Table: mean nearest-neighbour distance, electronic permittivity and maximum zone-centre phonon frequency without LO shift of crystals of space group Cmcm

For 6 crystals of space group Cmcm, the mean nearest-neighbour distance, electronic permittivity and maximum zone-centre phonon frequency without LO shift were calculated with PBEsol using VASP 6.6.1, and the results are collected in the table below.

\begin{tabular}{lrrr}
\hline
crystal & mean nearest-neighbour distance (Å) & electronic relative permittivity & max. phonon at Γ, no LO shift (cm⁻¹) \\
\hline
Na2SeO4 & 1.851 & 2.54 & 893 \\
Li4SiO4 & 1.776 & 2.78 & 922 \\
BaO2 & 1.869 & 3.15 & 891 \\
CsCu2Cl3 & 2.484 & 3.45 & 292 \\
KAgO2 & 2.155 & 4.03 & 591 \\
NaTaO3 & 2.078 & 5.34 & 941 \\
\hline
\end{tabular}

At the top of the range for mean nearest-neighbour distance is CsCu2Cl3, with 2.484 Å. At the bottom is Li4SiO4, with 1.776 Å. On the whole, the electronic permittivity is higher where the mean nearest-neighbour distance is larger. The trend does not hold everywhere. Compare CsCu2Cl3 and NaTaO3, with a mean nearest-neighbour distance of 2.484 Å and 2.078 Å respectively. Although CsCu2Cl3 has the larger mean nearest-neighbour distance, its electronic permittivity of 3.45 is lower than the 5.34 found for NaTaO3.